Data set of minimum optical phonon frequency, volume per atom and minimum direct gap for crystals that contain sulfur

For 10 crystals that contain sulfur, the table reports the minimum optical phonon frequency, volume per atom and minimum direct gap. These are calculated values: VASP 6.6.1 was used with PBEsol throughout.

```json
[
  {"crystal": "ZrSO (P4/nmm)", "min. optical phonon at Γ (cm⁻¹)": 169, "volume per atom (Å³)": 13.438, "minimum direct gap (eV)": 0.60},
  {"crystal": "MgCdS2 (R-3m)", "min. optical phonon at Γ (cm⁻¹)": 119, "volume per atom (Å³)": 18.625, "minimum direct gap (eV)": 1.51},
  {"crystal": "GaInCu2S4 (I-4)", "min. optical phonon at Γ (cm⁻¹)": 71, "volume per atom (Å³)": 19.500, "minimum direct gap (eV)": 0.43},
  {"crystal": "AgGaS2 (R-3m)", "min. optical phonon at Γ (cm⁻¹)": 55, "volume per atom (Å³)": 19.961, "minimum direct gap (eV)": 1.27},
  {"crystal": "AlAgS2 (I-42d)", "min. optical phonon at Γ (cm⁻¹)": 35, "volume per atom (Å³)": 20.674, "minimum direct gap (eV)": 1.83},
  {"crystal": "Ag3SBr (R32)", "min. optical phonon at Γ (cm⁻¹)": -49, "volume per atom (Å³)": 21.851, "minimum direct gap (eV)": 0.79},
  {"crystal": "RbScS2 (R-3m)", "min. optical phonon at Γ (cm⁻¹)": 88, "volume per atom (Å³)": 23.544, "minimum direct gap (eV)": 2.43},
  {"crystal": "LaAlS3 (I-4m2)", "min. optical phonon at Γ (cm⁻¹)": 27, "volume per atom (Å³)": 25.389, "minimum direct gap (eV)": 0.48},
  {"crystal": "MgHg2SeS2 (I-4m2)", "min. optical phonon at Γ (cm⁻¹)": 19, "volume per atom (Å³)": 25.517, "minimum direct gap (eV)": 0.20},
  {"crystal": "RbLiS2 (P3m1)", "min. optical phonon at Γ (cm⁻¹)": -127, "volume per atom (Å³)": 26.054, "minimum direct gap (eV)": 1.39}
]
```

The highest minimum optical phonon frequency in the table belongs to ZrSO, at 169 cm⁻¹. The lowest belongs to RbLiS2, at −127 cm⁻¹. As a general tendency, the volume per atom is smaller where the minimum optical phonon frequency is higher. Compare RbScS2 with AgGaS2. Although RbScS2 has the higher minimum optical phonon frequency (88 cm⁻¹, against 55 cm⁻¹ for AgGaS2), its volume per atom of 23.544 Å³ is larger than the 19.961 Å³ of AgGaS2. In the phonon tables, a negative frequency is the usual way of writing an imaginary one. Such a value means that the structure is not stable in this form.